### Films with (10-10) faces that contain sulfur: minimum direct gap and electron affinity

Below are PBE0@PBE results for 7 films with (10-10) faces that contain sulfur. The calculations were run in GPAW 26.7.0 and give the minimum direct gap and electron affinity of each crystal. The crystal structures were relaxed beforehand with PBEsol.

```
crystal         crystal structure                    film  minimum direct gap (eV)  electron affinity (eV)
Cd4Se3S(10-10)                  –  15 Å, S at the surface                      2.6                     4.2
Zn2SeS(10-10)              P6_3mc                  16.8 Å                      3.4                     3.2
CdPbS2(10-10)                R-3m                   4.6 Å                      3.3                     3.2
CdS(10-10)               wurtzite                  14.3 Å                      3.0                     3.9
ZnS(10-10)               wurtzite                  13.1 Å                      4.2                     2.9
NaS(10-10)                  P-62m                  17.6 Å                      3.0                     2.5
MgS(10-10)                 P6_3mc                   3.5 Å                      5.4                     2.0
```

There is an inverse tendency between electron affinity and minimum direct gap. Crystals with a larger electron affinity mostly show a smaller minimum direct gap. The trend does not hold for Zn2SeS(10-10) and NaS(10-10). Zn2SeS(10-10) has a larger electron affinity than NaS(10-10) (3.2 eV and 2.5 eV). Its minimum direct gap of 3.4 eV is still larger than the 3.0 eV of NaS(10-10). Of all crystals listed, Cd4Se3S(10-10) has the largest electron affinity (4.2 eV). MgS(10-10) has the smallest electron affinity (2.0 eV). The 3 crystals that contain cadmium have a mean electron affinity of 3.8 eV. For the others, the mean is 2.6 eV.